# Maximum atomic spin moment and gap between filled and empty levels for a set of point defects in crystals that contain oxygen

Using r2SCAN in the unnamed plane-wave code, we obtain the maximum atomic spin moment and gap between filled and empty levels of 6 point defects in crystals that contain oxygen. The table below lists the results. For the structures, we rely on a prior relaxation with r2SCAN+rVV10.

| crystal | crystal structure | defect | max. spin moment of an atom (μB) | gap between filled and empty levels (eV) |
|---|---|---|---|---|
| HgO | P3_221 | Ni-doped, cell of 24 atoms | 1.61 | 0.74 |
| MgO | rock salt | Mg vacancy, cell of 53 atoms | 0.20 | 0.00 |
| CuSiO3 | Pmma | Bi-doped, cell of 30 atoms | 0.72 | 0.23 |
| MoO3 | Pnma | 12.5% Mn | 0.79 | 0.67 |
| NiIClO8 | R3 | N-doped, cell of 33 atoms | 1.66 | 1.21 |
| CrO3 | Ama2 | Cr vacancy, cell of 31 atoms | 0.55 | 0.90 |

The gap between filled and empty levels ranges from 0.00 eV for the Mg vacancy in MgO to 1.21 eV for N-doped NiIClO8. On the whole, the gap between filled and empty levels rises with the maximum atomic spin moment, with some exceptions. An exception is MoO3 with 12.5% Mn: its maximum atomic spin moment of 0.79 μB is larger than that of the Cr vacancy in CrO3 (0.55 μB), while its gap between filled and empty levels of 0.67 eV is smaller than that of the Cr vacancy in CrO3 (0.90 eV).